Each of the 12 crystals of four elements in the table was calculated with PBE in VASP 6.6.1, and the table gives the resulting refractive index, minimum direct gap and minimum optical phonon frequency.

| crystal | structure | long-wavelength refractive index | minimum direct gap (eV) | min. optical phonon at Γ (cm⁻¹) |
|---|---|---|---|---|
| KLiSO4 | P6_3 | 1.49 | 5.43 | 45 |
| Sc2TiSiO7 | Cm | 2.03 | 4.06 | 143 |
| Sr2HfSnO6 | P4/m | 2.07 | 3.70 | 54 |
| KAgSiF6 | F-43m | 1.42 | 3.26 | −39 |
| Ca2ZrTiO6 | Pmm2 | 2.10 | 3.15 | 74 |
| LaScBi2O6 | R3 | 2.41 | 3.13 | 69 |
| Ba3Nb2ZnO9 | P-3m1 | 2.26 | 3.09 | 86 |
| ScNbSi2O8 | I-4m2 | 2.17 | 3.02 | 139 |
| Li2NbAsO6 | R3 | 2.09 | 2.87 | 152 |
| Ca2ZrPbO6 | P4/mmm | 2.22 | 2.10 | −227 |
| Sc2AlInN4 | C2/m | 2.91 | 1.83 | 145 |
| LaAgSO | P4/nmm | 2.64 | 1.34 | 29 |

The refractive index ranges from 1.42 for KAgSiF6 to 2.91 for Sc2AlInN4. Crystals with a larger minimum direct gap tend to have a lower refractive index, though not in every case. The comparison of LaScBi2O6 with Li2NbAsO6 runs against the tendency: the minimum direct gap of LaScBi2O6 is larger (3.13 eV against 2.87 eV), whereas its refractive index is higher (2.41 against 2.09). The comparison of Sc2TiSiO7 with KAgSiF6 also runs against the tendency. The minimum direct gap of Sc2TiSiO7 is larger (4.06 eV versus 3.26 eV), but its refractive index is higher (2.03 versus 1.42). A negative entry in the phonon frequency table marks an imaginary mode. Where such a mode appears, the structure is not stable in this form.